Calculations with r2SCAN+D3(BJ) in VASP provided the mean nearest-neighbour distance, density and density of states near the Fermi level of the 15 crystals that contain iodine listed here. The mean atomic mass is not a calculated result but follows directly from the formula.

```
crystal      structure  mean atomic mass (u)  mean nearest-neighbour distance (Å)  density (g/cm³)  DOS within 0.2 eV of the Fermi level (states/eV per atom)
BiI          CsCl type                   168                                 3.47             8.65                                                        0.8
BiI          rock salt                   168                                 3.33             7.54                                                        0.8
HgI          rock salt                   164                                 3.21             8.20                                                        0.6
HgI        zinc blende                   164                                 3.10             5.91                                                        0.8
HgI          CsCl type                   164                                 3.40             8.97                                                        0.3
BiI2            I4/mmm                   154                                 3.37             7.36                                                        0.6
PbI4             P-43m                   143                                 2.80             5.29                                                        0.7
LaI2            I4/mmm                   131                                 3.37             5.99                                                        0.4
Hf2P3I3             Pm                   104                                 2.61             6.46                                                        0.2
Cu2SeI2           Pmmm                    92                                 2.43             5.03                                                        0.9
NbAlAs2I2         P2/m                    87                                 2.62             5.48                                                        0.5
MoPI            P6_3mc                    85                                 2.55             6.76                                                        0.3
Zr2P3I3             Pm                    82                                 2.63             5.09                                                        0.2
YCI               C2/m                    76                                 2.25             5.14                                                        0.3
TiSiP2I2            Pm                    65                                 2.45             4.11                                                        0.2
```

The mean nearest-neighbour distance ranges from 2.25 Å for YCI to 3.47 Å for BiI (CsCl type). In general, the mean atomic mass is higher where the mean nearest-neighbour distance is larger. The tendency fails for LaI2 and HgI (zinc blende). Although LaI2 has the larger mean nearest-neighbour distance, 3.37 Å against 3.10 Å, its mean atomic mass of 131 u is lower than the 164 u of HgI (zinc blende).